The table lists band gap, formation energy and mean nearest-neighbour distance for 12 crystals that contain sodium. All values were calculated with r2SCAN in VASP.

| crystal | band gap (eV) | formation energy (eV/atom) | mean nearest-neighbour distance (Å) |
|---|---|---|---|
| Na3AsSe4 (I-43m) | 0.923 | −0.85 | 2.589 |
| Na2WSnO6 (R-3) | 3.402 | −2.17 | 2.015 |
| NaBe2Ge2 (P4/nmm) | 0.000 | 0.03 | 2.463 |
| NaSbSe2 (R-3m) | 0.935 | −0.73 | 2.924 |
| KNa3In4Te8 (P422) | 1.077 | −0.78 | 3.019 |
| Na2CdPb (F-43m) | 0.000 | −0.24 | 3.190 |
| Cs2NaAgF6 (Fm-3m) | 0.000 | −2.33 | 2.328 |
| BaNaHfBiO6 (P4_2/mmc) | 1.898 | −2.48 | 2.232 |
| Na3ScF6 (Fm-3m) | 6.630 | −3.42 | 2.199 |
| NaAlHg2S4 (I-42m) | 1.330 | −0.80 | 2.390 |
| Na2TiCrO6 (P4/mmm) | 0.000 | −2.17 | 1.998 |
| Na6CdSn2 (C2/m) | 0.000 | −0.24 | 3.041 |

Crystals with a higher formation energy mostly have a larger mean nearest-neighbour distance too. One exception is NaBe2Ge2 against KNa3In4Te8. NaBe2Ge2 has the higher formation energy (0.03 eV/atom against −0.78 eV/atom), but its mean nearest-neighbour distance is smaller: 2.463 Å against 3.019 Å.